This table contains the outward shift of the neighbours, density of states near the Fermi level, defect formation energy and maximum shift of a host atom of 7 titanium vacancies. All values were obtained from calculations with PBEsol in VASP.

| crystal | crystal structure | defect | mean outward shift of neighbours (Å) | DOS within 0.4 eV of the Fermi level (states/eV per atom) | defect formation energy (eV) | max. shift of a host atom (Å) |
|---|---|---|---|---|---|---|
| TiTaAl4 | Amm2 | Ti vacancy, cell of 35 atoms | 0.0 | 0.437 | 2.050 | 0.1 |
| Zr3Ti2Al | R32 | Ti vacancy, cell of 23 atoms | 0.0 | 1.291 | 1.747 | 0.3 |
| HfTi2CN2 | P3m1 | Ti vacancy (next to 3 C and 3 N), cell of 23 atoms | 0.1 | 0.251 | 6.025 | 0.1 |
| YTiGe | P4/nmm | Ti vacancy, cell of 23 atoms | 0.0 | 1.173 | 2.450 | 0.1 |
| ZrTiSi2 | P2_1/m | Ti vacancy, cell of 31 atoms | −0.1 | 0.447 | 3.546 | 0.1 |
| HfTi3CN | Amm2 | Ti vacancy (next to 1 C and 2 N), cell of 23 atoms | 0.1 | 0.673 | 4.210 | 0.2 |
| Hf2TiC3 | P-3m1 | Ti vacancy, cell of 23 atoms | 0.1 | 0.284 | 9.358 | 0.1 |

Crystals with a higher defect formation energy tend to have a lower density of states near the Fermi level, although the relation is not strict. The Ti vacancy in HfTi3CN departs from this tendency: its defect formation energy is higher than that of the Ti vacancy in TiTaAl4 (4.210 eV against 2.050 eV), yet its density of states near the Fermi level is higher (0.673 states/eV per atom against 0.437 states/eV per atom).

The density of states near the Fermi level ranges from 0.251 states/eV per atom for the Ti vacancy in HfTi2CN2 to 1.291 states/eV per atom for the Ti vacancy in Zr3Ti2Al. Separating the 3 crystals that contain carbon from the remainder gives mean values of the density of states near the Fermi level of 0.403 states/eV per atom and 0.837 states/eV per atom, respectively. The defect energies refer to neutral defects, with atoms exchanged with the pure elements.